# Computed densities of states near the Fermi level, crystals of space group I4/mmm

The table below lists the densities of states near the Fermi level of 14 crystals of space group I4/mmm, which I calculated with LDA in Quantum ESPRESSO. The structures were relaxed beforehand with PBE, not with the method used here. The mean atomic mass needs no calculation beyond the formula itself.

| crystal | mean atomic mass (u) | DOS within 0.2 eV of the Fermi level (states/eV per atom) |
|---|---|---|
| Au2Pt | 196 | 0.460 |
| FeNi2 | 58 | 0.894 |
| Ta4NbC5 | 88 | 0.328 |
| LaRu2P2 | 81 | 0.539 |
| CdHg2 | 171 | 0.301 |
| Zr2HfN3 | 67 | 0.314 |
| Zr2Nb2N3 | 59 | 0.479 |
| V2O5 | 26 | 0.315 |
| CoNi2Si6 | 38 | 0.171 |
| CaMnSb2 | 85 | 0.706 |
| LaC2 | 54 | 0.341 |
| MnPt4 | 167 | 1.310 |
| BaNi2P2 | 63 | 0.730 |
| Zr2Au | 126 | 0.537 |

In this set, knowing the mean atomic mass of a crystal tells me little about its density of states near the Fermi level. MnPt4 has the highest density of states near the Fermi level in the table, 1.310 states/eV per atom, and CoNi2Si6 has the lowest density of states near the Fermi level, 0.171 states/eV per atom.